Gathered in the table are 13 crystals of space group P4/mmm, together with their densities of states near the Fermi level as calculated with Quantum ESPRESSO 7.5 using PBE. Before these calculations, all structures were relaxed using LDA. Mean atomic masses are included for reference and follow from the formulas rather than from any calculation.

| crystal | mean atomic mass (u) | DOS within 0.2 eV of the Fermi level (states/eV per atom) |
|---|---|---|
| Ti2TaAg3 | 100 | 1.00 |
| SrGaSO2 | 44 | 0.96 |
| Ti2TaCo3 | 76 | 0.89 |
| Ti2TaAl3 | 60 | 0.68 |
| In2CoNi | 87 | 0.53 |
| Ti2TaRu3 | 97 | 0.51 |
| SrFeSO2 | 42 | 0.31 |
| CuPbO2 | 76 | 0.31 |
| Ag3Pd2 | 107 | 0.29 |
| CaCuO2 | 34 | 0.17 |
| Ca2TaBiO6 | 57 | 0.12 |
| Sr2TaBiO6 | 66 | 0.11 |
| Ba2TaBiO6 | 76 | 0.10 |

No consistent connection between the mean atomic mass and the density of states near the Fermi level emerges from these data. A mean density of states near the Fermi level of 0.11 states/eV per atom is found for the 3 crystals that contain bismuth, whereas the others reach an average of 0.57 states/eV per atom. Ba2TaBiO6 has the lowest density of states near the Fermi level in the table, 0.10 states/eV per atom, whereas that of Ti2TaAg3, 1.00 states/eV per atom, is the highest. Replacing one element by the next heavier member of its group, as in Ca2TaBiO6 0.12 states/eV per atom, Sr2TaBiO6 0.11 states/eV per atom, Ba2TaBiO6 0.10 states/eV per atom, lowers the density of states near the Fermi level each time.